We look at the gap between filled and empty levels and substitution energy of 10 point defects in crystals that contain calcium. The numbers are calculated, not measured. The method is PBEsol, and the program is VASP.

\begin{tabular}{lrrrr}
\hline
crystal & crystal structure & defect & gap between filled and empty levels (eV) & substitution energy (eV) \\
\hline
Ca3CdO4 & Cmmm & P-doped, cell of 32 atoms & 0.000 & 6.9 \\
Sr2Ca2BiSbO & I4mm & P-doped, cell of 35 atoms & 0.705 & -0.3 \\
CaZn2P2 & P-3m1 & Ge-doped, cell of 30 atoms & 0.000 & 1.5 \\
CaAl2O4 & P2\_1/m & Ti-doped, cell of 56 atoms & 0.273 & 1.5 \\
Rb2Ca2SbAs & P4mm & Ba-doped, +1.5\% biaxial strain in the (001) plane, cell of 24 atoms & 0.000 & 0.4 \\
Ca6As2Br3Cl3 & P-4m2 & S-doped, cell of 28 atoms & 0.000 & 2.1 \\
CaF2 & fluorite & Cd-doped, cell of 48 atoms & 6.145 & 5.4 \\
CaLiSb & P4/nmm & Bi-doped, +1\% biaxial strain in the (001) plane, cell of 24 atoms & 0.709 & 0.4 \\
CaFeP2O7 & P-1 & Ge-doped, cell of 44 atoms & 0.000 & 2.3 \\
Ca4GeN4 & P2\_1/c & Pb-doped, cell of 36 atoms & 1.246 & 3.3 \\
\hline
\end{tabular}

The gap between filled and empty levels and the substitution energy show no clear relation in this table.

We treat only neutral defects. The energies assume atoms come from or go to the pure elements.